**Calculated mean nearest-neighbour distance and density of crystals that contain titanium**

All mean nearest-neighbour distance and density values in the following table come from PBEsol calculations in GPAW 26.7.0. The table covers 20 crystals that contain titanium.

```json
[
  {"crystal": "TiNiSi2 (P4/mmm)", "mean nearest-neighbour distance (Å)": 2.5749, "density (g/cm³)": 5.413},
  {"crystal": "LuTi2BiO6 (P4/mmm)", "mean nearest-neighbour distance (Å)": 2.0918, "density (g/cm³)": 8.127},
  {"crystal": "Ti3NbGe4 (Pmmm)", "mean nearest-neighbour distance (Å)": 2.6065, "density (g/cm³)": 6.930},
  {"crystal": "Sr2HfTiO6 (P4mm)", "mean nearest-neighbour distance (Å)": 2.0841, "density (g/cm³)": 6.357},
  {"crystal": "Zr2HfTiSi8 (Amm2)", "mean nearest-neighbour distance (Å)": 2.5396, "density (g/cm³)": 5.595},
  {"crystal": "HfTiPb2O6 (Amm2)", "mean nearest-neighbour distance (Å)": 2.0158, "density (g/cm³)": 9.080},
  {"crystal": "Ti2Ru3Mo (P4/mmm)", "mean nearest-neighbour distance (Å)": 2.6177, "density (g/cm³)": 9.634},
  {"crystal": "Ti2WSi6 (C222)", "mean nearest-neighbour distance (Å)": 2.5333, "density (g/cm³)": 6.065},
  {"crystal": "TiCdSeO2 (P4/mmm)", "mean nearest-neighbour distance (Å)": 2.2137, "density (g/cm³)": 5.824},
  {"crystal": "TiTa8AlC6 (P-6m2)", "mean nearest-neighbour distance (Å)": 2.2753, "density (g/cm³)": 12.939},
  {"crystal": "Mg2ZrTiO6 (R3)", "mean nearest-neighbour distance (Å)": 1.9888, "density (g/cm³)": 4.363},
  {"crystal": "TiTaGe2O6 (P4/mmm)", "mean nearest-neighbour distance (Å)": 2.0545, "density (g/cm³)": 6.427},
  {"crystal": "TiAl (Pmmm)", "mean nearest-neighbour distance (Å)": 2.8083, "density (g/cm³)": 3.807},
  {"crystal": "Ti2Al3IrRu4 (P4mm)", "mean nearest-neighbour distance (Å)": 2.5896, "density (g/cm³)": 9.400},
  {"crystal": "SrTi2PbS6 (P4/mmm)", "mean nearest-neighbour distance (Å)": 2.5485, "density (g/cm³)": 4.632},
  {"crystal": "CdTiO3 (R-3)", "mean nearest-neighbour distance (Å)": 1.9498, "density (g/cm³)": 5.908},
  {"crystal": "TiCo3C (Pm-3m)", "mean nearest-neighbour distance (Å)": 2.0142, "density (g/cm³)": 7.634},
  {"crystal": "TiFeSb (half-Heusler)", "mean nearest-neighbour distance (Å)": 2.5437, "density (g/cm³)": 7.388},
  {"crystal": "Hf2TiNiSi8 (Pm)", "mean nearest-neighbour distance (Å)": 2.4419, "density (g/cm³)": 6.365},
  {"crystal": "TiTa2C3 (I4/mmm)", "mean nearest-neighbour distance (Å)": 2.1644, "density (g/cm³)": 11.565}
]
```

In this table, mean nearest-neighbour distance and density are not related in any clear way. I find TiNiSi2 and Ti2Al3IrRu4 nearly matched in mean nearest-neighbour distance (2.5749 Å, 2.5896 Å), while their density values (5.413 g/cm³, 9.400 g/cm³) are clearly different.